### Results for films that contain silicon: minimum direct gap, electron affinity and ionisation energy

This table covers 10 films that contain silicon. The minimum direct gap, electron affinity and ionisation energy shown for each were computed with PBE+D3, and the runs were done in CP2K. Before these calculations, all structures had been relaxed with PBE.

| crystal | crystal structure | film | minimum direct gap (eV) | electron affinity (eV) | ionisation energy (eV) |
|---|---|---|---|---|---|
| SiO2(0001) | P3_121 | 5.5 Å | 3.623 | 4.87 | 8.419 |
| SiCO4(010) | Cc | 3.9 Å | 6.053 | 2.24 | 8.178 |
| SiGeO4(001) | P2_1 | 14.3 Å | 2.702 | 5.49 | 8.175 |
| SnSiO4(100) | P-42_1m | 9.1 Å | 1.764 | 5.70 | 7.466 |
| Si2CN4(100) | Aea2 | 11.1 Å | 3.739 | 3.05 | 6.753 |
| Li4SiGeS6(010) | Cm | 17.7 Å | 2.409 | 3.67 | 6.032 |
| SiC(10-10) | wurtzite | 10.7 Å, H-capped | 3.118 | 2.08 | 4.942 |
| ZnSiAsP(11-20) | R3m | 3.9 Å | 0.631 | 4.42 | 4.921 |
| Si2GeC(110) | Pmc2_1 | 12.0 Å | 0.956 | 4.05 | 4.917 |
| SrAl2Si2(10-11) | P-3m1 | 6.5 Å | 0.244 | 4.04 | 4.266 |

The minimum direct gap is largest for SiCO4(010), with 6.053 eV, and smallest for SrAl2Si2(10-11), with 0.244 eV. There is a tendency for the ionisation energy and the minimum direct gap to rise together, so a higher ionisation energy usually comes with a larger minimum direct gap.

Compare SnSiO4(100) and SiC(10-10). The ionisation energy is higher for SnSiO4(100) (7.466 eV against 4.942 eV), but the minimum direct gap of SnSiO4(100) is smaller (1.764 eV against 3.118 eV), contrary to the trend. The 4 crystals that contain oxygen have a mean minimum direct gap of 3.535 eV, and the others one of 1.849 eV.